### Point defects in crystals that contain oxygen compared by maximum atomic spin moment and gap between filled and empty levels

The table lists the maximum atomic spin moment and gap between filled and empty levels of 9 point defects in crystals that contain oxygen, calculated with PBEsol in Quantum ESPRESSO.

```json
[
  {"crystal": "AlGaO3", "crystal structure": "R-3", "defect": "8.33% N", "max. spin moment of an atom (μB)": 0.552, "gap between filled and empty levels (eV)": 0.47},
  {"crystal": "MnO", "crystal structure": "R-3m", "defect": "O vacancy, −3.6% biaxial strain in the (0001) plane, cell of 27 atoms", "max. spin moment of an atom (μB)": 3.926, "gap between filled and empty levels (eV)": 0.43},
  {"crystal": "BaZrB2O6", "crystal structure": "R-3", "defect": "V-doped, cell of 40 atoms", "max. spin moment of an atom (μB)": 0.786, "gap between filled and empty levels (eV)": 0.13},
  {"crystal": "Mg2TaMoO6", "crystal structure": "R3", "defect": "Mg-on-Ta antisite, cell of 40 atoms", "max. spin moment of an atom (μB)": 1.344, "gap between filled and empty levels (eV)": 0.06},
  {"crystal": "GeO2", "crystal structure": "P3_221", "defect": "11.1% Al", "max. spin moment of an atom (μB)": 0.193, "gap between filled and empty levels (eV)": 0.05},
  {"crystal": "HfTiO4", "crystal structure": "Pmc2_1", "defect": "12.5% N", "max. spin moment of an atom (μB)": 0.548, "gap between filled and empty levels (eV)": 0.00},
  {"crystal": "WMoO6", "crystal structure": "P4mm", "defect": "Mo vacancy, cell of 31 atoms", "max. spin moment of an atom (μB)": 1.814, "gap between filled and empty levels (eV)": 0.00},
  {"crystal": "Sr2NiWO6", "crystal structure": "I4/m", "defect": "Cu-doped, cell of 40 atoms", "max. spin moment of an atom (μB)": 1.575, "gap between filled and empty levels (eV)": 0.00},
  {"crystal": "MgSiO3", "crystal structure": "Cmcm", "defect": "Ga-doped, cell of 30 atoms", "max. spin moment of an atom (μB)": 0.087, "gap between filled and empty levels (eV)": 0.00}
]
```

Compare AlGaO3 with 8.33% N and HfTiO4 with 12.5% N: the maximum atomic spin moment is 0.552 μB and 0.548 μB, nearly equal, while the gap between filled and empty levels is 0.47 eV and 0.00 eV. The data give no clear link between the gap between filled and empty levels and the maximum atomic spin moment.